Transverse speeds of sound of crystals that contain aluminium

Calculations with PBEsol in VASP give the transverse speeds of sound of the 10 crystals that contain aluminium listed here. The mean atomic mass follows from the formula alone and does not come from the calculations.

| crystal | mean atomic mass (u) | transverse speed of sound (km/s) |
|---|---|---|
| AlGaIn2Sb4 (P-42m) | 101.7 | 2.11 |
| AlGa2In3Sb6 (C222) | 103.5 | 2.11 |
| AlIn3Sb2P2 (Cmm2) | 84.6 | 2.31 |
| AlGaIn2S6 (R3) | 51.9 | 2.63 |
| Al2In2SbAsP2 (Pm) | 67.8 | 2.68 |
| Al4Ga2Sb3As3 (Pm) | 69.8 | 2.75 |
| AlCu (NiAs type) | 45.3 | 3.08 |
| NbAlRhRu (P4mm) | 81.0 | 3.15 |
| Al2NiCu (P4/mmm) | 44.1 | 3.42 |
| Sc3AlN4 (C2/m) | 27.2 | 6.05 |

As a rule, a higher transverse speed of sound goes with a lower mean atomic mass, though the pattern is not strict. One counterexample is NbAlRhRu, whose transverse speed of sound of 3.15 km/s is higher than that of AlGaIn2S6 (2.63 km/s), although its mean atomic mass, 81.0 u, is higher than the 51.9 u of AlGaIn2S6. On average, the transverse speed of sound is 2.37 km/s for the 5 crystals that contain indium and 3.69 km/s for the rest.